We ran BLYP calculations in Quantum ESPRESSO 7.5 for 7 crystals of three elements and report their formation energy, minimum direct gap and density in the following table.

| crystal | structure | formation energy (eV/atom) | minimum direct gap (eV) | density (g/cm³) |
|---|---|---|---|---|
| Ba3PbF8 | Pm-3m | -3.61 | 5.75 | 5.2 |
| HfTiO4 | P-4m2 | -3.26 | 2.37 | 7.2 |
| InAlN2 | R3m | -0.57 | 0.75 | 5.2 |
| Ca3PbF8 | Pm-3m | -3.64 | 5.74 | 4.3 |
| Sr3PbF8 | Pm-3m | -3.67 | 5.78 | 4.9 |
| Mg3PbF8 | Pm-3m | -3.13 | 5.10 | 4.7 |
| YSc2N3 | I4/mmm | -1.83 | 0.46 | 4.7 |

The highest density belongs to HfTiO4, at 7.2 g/cm³. The lowest belongs to Ca3PbF8, at 4.3 g/cm³. In this table, the density and the formation energy show no clear relation. Replacing one element by the one below it in the same group does not move the density in a single direction: Mg3PbF8 4.7 g/cm³, Ca3PbF8 4.3 g/cm³, Sr3PbF8 4.9 g/cm³, Ba3PbF8 5.2 g/cm³.